Computed band gap and formation energy for a set of crystals that contain gallium

For 10 crystals that contain gallium, the band gap and formation energy were calculated with r2SCAN+D3(BJ) in GPAW. The values are given below. The column of mean atomic mass was obtained from the formula alone.

| crystal | structure | mean atomic mass (u) | band gap (eV) | formation energy (eV/atom) |
|---|---|---|---|---|
| GaBi5Te5Se4 | P3m1 | 138 | 0.27 | -0.31 |
| Ga4Au4Se7S | P3m1 | 103 | 0.00 | -0.15 |
| GaInTeSe2 | P3m1 | 94 | 0.00 | -0.46 |
| Ga3In3Te2Se4 | Cm | 94 | 0.91 | -0.56 |
| Ga2Ag2TeSe3 | P3m1 | 90 | 0.00 | -0.06 |
| GaTlS2 | P3m1 | 85 | 0.80 | -0.52 |
| GaSb3Te2S4 | Cm | 82 | 0.80 | -0.32 |
| Ga2Se5 | C2/m | 76 | 1.43 | -0.47 |
| Ga4TeSe2S | Cm | 75 | 1.28 | -0.63 |
| GaP | R-3m | 50 | 1.01 | -0.35 |

The mean atomic mass and the band gap tend to move in opposite directions. An exception is GaBi5Te5Se4: its mean atomic mass is higher than that of GaInTeSe2 (138 u against 94 u), yet its band gap is larger (0.27 eV against 0.00 eV). An exception is also observed between Ga2Se5 and GaP. With mean atomic mass values of 76 u and 50 u, the higher mean atomic mass belongs to Ga2Se5. However, the band gap of Ga2Se5 (1.43 eV) is larger than that of GaP (1.01 eV).